# Calculated change in volume per atom and distance to the site's neighbours of point defects in crystals that contain cadmium

We calculated the change in volume per atom and distance to the site's neighbours of 10 point defects in crystals that contain cadmium with PET-OMat-S+D3(BJ). The runs were done in UPET 0.3.1. The table shows the results.

<table>
<tr><th>crystal</th><th>crystal structure</th><th>defect</th><th>change in volume (%)</th><th>mean distance to neighbours (Å)</th></tr>
<tr><td>In2CdO4</td><td>spinel</td><td>25% Ga</td><td>-4.6</td><td>2.06</td></tr>
<tr><td>Cd5Te4S</td><td>R3m</td><td>P-doped, cell of 30 atoms</td><td>-1.9</td><td>2.49</td></tr>
<tr><td>CdCu2GeSe4</td><td>I-42m</td><td>25% As</td><td>-0.9</td><td>2.43</td></tr>
<tr><td>Cd4Se3S</td><td>R3m</td><td>6.25% Au</td><td>-0.8</td><td>2.57</td></tr>
<tr><td>Cr2CdO4</td><td>spinel</td><td>In-doped, cell of 28 atoms</td><td>-0.4</td><td>2.09</td></tr>
<tr><td>CdO</td><td>Cmc2_1</td><td>12.5% In, +1% biaxial strain in the (11-20) plane</td><td>0.1</td><td>2.11</td></tr>
<tr><td>Zn3CdS4</td><td>P3m1</td><td>As-doped, cell of 32 atoms</td><td>0.7</td><td>2.49</td></tr>
<tr><td>ZnCd3Te2Se2</td><td>P3m1</td><td>Al-doped, cell of 32 atoms</td><td>0.8</td><td>2.50</td></tr>
<tr><td>Cd5Te2Se2S</td><td>R3m</td><td>20% In</td><td>2.6</td><td>2.87</td></tr>
<tr><td>CdHg4Te5</td><td>I-4m2</td><td>25% In</td><td>2.9</td><td>2.88</td></tr>
</table>

Crystals with a larger distance to the site's neighbours mostly have a larger change in volume per atom. One exception is P-doped Cd5Te4S. It has a larger distance to the site's neighbours than In-doped Cr2CdO4 (2.49 Å against 2.09 Å), but a smaller change in volume per atom (-1.9 % against -0.4 %).